# Crystals of space group Pm-3m compared by volume per atom and density

This memo covers 11 crystals of space group Pm-3m. Their volume per atom and density come from r2SCAN calculations run in the unnamed plane-wave code and are given in the table that follows. The mean atomic mass is listed for reference only. It is taken from the formula and was not calculated.

| crystal | volume per atom (Å³) | mean atomic mass (u) | density (g/cm³) |
|---|---|---|---|
| Ba3GaO | 32.0 | 99.5 | 5.17 |
| Ga4PN3 | 11.4 | 44.0 | 6.39 |
| ZrNb3N4 | 11.0 | 53.2 | 8.00 |
| Pr3AlC | 25.9 | 92.3 | 5.91 |
| CaB6 | 10.1 | 15.0 | 2.46 |
| Pb4TeSe3 | 31.0 | 149.2 | 8.00 |
| Ba3SrO4 | 20.4 | 70.5 | 5.74 |
| Ti3InN | 14.6 | 54.5 | 6.19 |
| ErRh3C | 14.1 | 97.6 | 11.45 |
| Al8Fe4Co3Ni | 11.4 | 42.2 | 6.15 |
| SrPb3O4 | 17.6 | 96.7 | 9.14 |

In most rows, a higher mean atomic mass is paired with a larger volume per atom. Treat this as a tendency, not a rule. ErRh3C and Ba3SrO4 go against this tendency. The mean atomic mass of ErRh3C (97.6 u) is higher than that of Ba3SrO4 (70.5 u), yet its volume per atom (14.1 Å³) is smaller than the volume per atom of Ba3SrO4 (20.4 Å³). For the 3 crystals that contain nitrogen, the mean volume per atom comes to 12.3 Å³. For all others it comes to 20.3 Å³. The largest volume per atom in the table belongs to Ba3GaO, and the smallest volume per atom belongs to CaB6.